# Calculated density of states near the Fermi level and maximum atomic spin moment for crystals of three elements

The workflow computed density of states near the Fermi level and maximum atomic spin moment for 18 crystals of three elements. It used revPBE as the method and FLEUR as the program. The results are collected in the following table. The structures used here come from a prior relaxation with PBEsol. The mean atomic mass is fixed by the composition. The calculations play no part in it.

\begin{tabular}{lrrrr}
\hline
crystal & structure & DOS within 0.2 eV of the Fermi level (states/eV per atom) & max. spin moment of an atom (μB) & mean atomic mass (u) \\
\hline
MnCuPt & P3m1 & 0.78 & 3.37 & 104.5 \\
Fe2CoPd & P4/mmm & 0.69 & 2.86 & 69.3 \\
Fe2CoNi & Heusler & 1.44 & 2.76 & 57.3 \\
Co2AgPd & P2/m & 1.12 & 1.88 & 83.0 \\
Co2NiRh & P3m1 & 1.07 & 1.79 & 69.9 \\
Co2RhRu & P3m1 & 1.05 & 1.72 & 80.5 \\
CoNiCu & I4mm & 0.85 & 1.69 & 60.4 \\
Al2Co3Rh3 & P-6m2 & 1.50 & 1.54 & 67.4 \\
Al2Co3Ni3 & P-6m2 & 1.14 & 1.28 & 50.9 \\
Mn3AlN & Pm-3m & 0.61 & 0.92 & 41.2 \\
Mn3SnN & Pm-3m & 0.78 & 0.87 & 59.5 \\
TiTaO4 & R-3m & 0.68 & 0.76 & 48.8 \\
NiCu2Ru & P4/mmm & 1.37 & 0.70 & 71.7 \\
Ce2BiO2 & I4/mmm & 1.90 & 0.56 & 104.2 \\
CaCo2P2 & I4/mmm & 0.53 & 0.55 & 44.0 \\
Ce2SbO2 & I4/mmm & 1.74 & 0.52 & 86.8 \\
Ce2AsO2 & I4/mmm & 1.60 & 0.50 & 77.4 \\
TiNbO4 & R-3m & 0.62 & 0.45 & 34.1 \\
\hline
\end{tabular}

For MnCuPt, the maximum atomic spin moment is 3.37 μB. No other crystal in the table reaches this value. At the other end, TiNbO4 has the smallest maximum atomic spin moment, 0.45 μB. No clear tendency links the maximum atomic spin moment to the mean atomic mass in these data. The 5 crystals that contain oxygen have a mean maximum atomic spin moment of 0.56 μB. The other crystals have a mean maximum atomic spin moment of 1.69 μB.